The following data cover 18 crystals that contain barium. Their volume per atom, effective electron mass and minimum direct gap were calculated with PBEsol, using VASP 6.6.1. The mean atomic mass is not a calculated result but follows from the formula. Not all of the crystals considered here are necessarily obtainable in practice, as calculations of this kind cannot show that. Some are purely hypothetical.

| crystal | volume per atom (Å³) | electron mass (mₑ) | minimum direct gap (eV) | mean atomic mass (u) |
|---|---|---|---|---|
| BaSrLi2H6 (P4/mmm) | 11.5 | 0.372 | 1.74 | 24.5 |
| Ba2SrTi3O9 (P4mm) | 12.5 | 0.579 | 2.21 | 43.3 |
| BaCaTiSnO6 (I-4) | 12.6 | 0.748 | 2.94 | 44.0 |
| BaMgSn2O6 (P4/mmm) | 13.3 | 0.188 | 1.32 | 49.5 |
| BaSrHfSnO6 (P4/mmm) | 13.9 | 0.359 | 2.21 | 61.8 |
| BaSn2PbO6 (Pm) | 14.0 | 0.220 | 1.06 | 67.8 |
| Ba3Zr2HfO9 (Cmmm) | 14.6 | 0.470 | 3.44 | 61.1 |
| BaTeF6 (Fdd2) | 15.8 | 3.419 | 5.16 | 47.4 |
| Ba3PtO4 (I4/mmm) | 17.6 | 0.488 | 1.74 | 83.9 |
| BaHF (half-Heusler) | 19.9 | 1.642 | 3.71 | 52.4 |
| BaAlGeH (P3m1) | 20.7 | 0.258 | 1.17 | 59.5 |
| BaCaSO (Cmcm) | 22.6 | 0.665 | 2.02 | 56.4 |
| BaMg2S3 (Cmcm) | 25.3 | 0.366 | 2.73 | 47.0 |
| Ba3SO2 (I4/mmm) | 25.5 | 0.415 | 1.74 | 79.3 |
| BaSr2Cl6 (P-6) | 25.6 | 0.570 | 4.43 | 58.4 |
| Ba5Se4O (I4/mmm) | 33.1 | 0.461 | 1.35 | 101.9 |
| Ba4BiPO (I4mm) | 33.7 | 0.175 | 0.47 | 115.0 |
| Ba4NaBi3O (I4/mcm) | 35.7 | 0.425 | 0.67 | 135.0 |

The minimum direct gap ranges from 0.47 eV for Ba4BiPO to 5.16 eV for BaTeF6. On the whole, a larger effective electron mass goes with a larger minimum direct gap. Ba3PtO4 is an exception: its effective electron mass is larger than that of BaMg2S3 (0.488 mₑ against 0.366 mₑ), yet its minimum direct gap is smaller (1.74 eV against 2.73 eV). The comparison of Ba5Se4O with BaSrHfSnO6 gives a further exception. The effective electron mass is 0.461 mₑ for Ba5Se4O and 0.359 mₑ for BaSrHfSnO6, so Ba5Se4O has the larger effective electron mass, yet its minimum direct gap of 1.35 eV is smaller than the value of 2.21 eV for BaSrHfSnO6. Averaged over the 12 crystals that contain oxygen, the minimum direct gap is 1.76 eV. For the others the mean is 3.16 eV.